Formation energy and mean nearest-neighbour distance of crystals of four elements

The table lists the formation energy and mean nearest-neighbour distance of 12 crystals of four elements, calculated with PBEsol in VASP 6.6.1. The calculations do not produce the mean atomic mass. It follows from the formula.

| crystal | structure | mean atomic mass (u) | formation energy (eV/atom) | mean nearest-neighbour distance (Å) |
|---|---|---|---|---|
| ZrHfSi2O8 | Pm | 37.82 | -3.100 | 1.7388 |
| ZrHfV2O8 | C222 | 41.63 | -2.929 | 1.9476 |
| KLaSi2O6 | Pmn2_1 | 33.02 | -2.611 | 1.7755 |
| Ba2La2CuO6 | I4/mmm | 64.73 | -2.570 | 2.2348 |
| NaTaGeO5 | C2/c | 44.57 | -2.374 | 1.8753 |
| Na2AlCoO4 | C2/m | 24.49 | -2.008 | 2.0198 |
| Cs4HfTiCl12 | R-3m | 65.74 | -2.006 | 2.6606 |
| Mg2SnH2O5 | Imm2 | 24.93 | -1.841 | 1.6127 |
| LaNiBN | P4/nmm | 55.60 | -1.048 | 1.8779 |
| BaNi2N2O8 | R-3 | 31.59 | -0.765 | 1.5880 |
| AlGa5P3N3 | Cm | 42.55 | -0.432 | 2.0472 |
| CsNaSnN2 | P-4m2 | 60.52 | 0.268 | 2.4051 |

- The smallest mean nearest-neighbour distance belongs to BaNi2N2O8 (1.5880 Å), the largest mean nearest-neighbour distance to Cs4HfTiCl12 (2.6606 Å).
- Crystals with a higher mean atomic mass mostly have a larger mean nearest-neighbour distance as well.
- ZrHfSi2O8 runs against this tendency: its mean atomic mass is higher than that of Na2AlCoO4 (37.82 u against 24.49 u), yet its mean nearest-neighbour distance is smaller (1.7388 Å against 2.0198 Å).